Crystals that contain copper: density of states near the Fermi level and Fermi velocity

We look at 15 crystals that contain copper. The table gives their density of states near the Fermi level and Fermi velocity. The values were calculated in GPAW with r2SCAN. The structures used here come from an earlier relaxation with PBEsol.

\begin{tabular}{lrrr}
\hline
crystal & structure & DOS within 0.2 eV of the Fermi level (states/eV per atom) & mean Fermi velocity (×10⁵ m/s) \\
\hline
GaCuO2 & P-6m2 & 0.57 & 2.5 \\
Cu2IN & C2 & 0.64 & 3.4 \\
NiCu & P4/nmm & 0.77 & 3.5 \\
AlCoCuIr & F-43m & 0.67 & 3.8 \\
CuW2 & fluorite & 0.78 & 4.8 \\
TiInCu2 & Heusler & 0.45 & 4.8 \\
NbCu & WC type & 0.75 & 5.4 \\
Cu2AsBr & P3m1 & 0.29 & 5.9 \\
CuS & P4\_2/mmc & 0.38 & 6.4 \\
Cu3Pt & Cu3Au type & 0.40 & 6.6 \\
CuMo3 & Cu3Au type & 0.51 & 6.9 \\
LuInCu2 & Heusler & 0.30 & 7.6 \\
CuTe & rock salt & 0.46 & 10.0 \\
Cu3Sn & Cu3Au type & 0.26 & 11.5 \\
GaCu2Ag & F-43m & 0.25 & 12.8 \\
\hline
\end{tabular}

As a rule, the density of states near the Fermi level is lower in the crystals whose Fermi velocity is higher. The rule is not strict. Not every pair follows the trend. Take CuTe and Cu2AsBr, with a Fermi velocity of 10.0 ×10⁵ m/s and 5.9 ×10⁵ m/s. The density of states near the Fermi level values are 0.46 states/eV per atom and 0.29 states/eV per atom. So the density of states near the Fermi level of CuTe is higher, against the trend.

The tendency fails for CuW2 and GaCuO2 too. For CuW2, the Fermi velocity is 4.8 ×10⁵ m/s. For GaCuO2, it is 2.5 ×10⁵ m/s. So CuW2 has the higher Fermi velocity. But the density of states near the Fermi level of CuW2 is 0.78 states/eV per atom, and that of GaCuO2 is 0.57 states/eV per atom. The density of states near the Fermi level of CuW2 is therefore higher. Of all the crystals, CuW2 has the highest density of states near the Fermi level. It is 0.78 states/eV per atom. At the other end stands GaCu2Ag, with 0.25 states/eV per atom.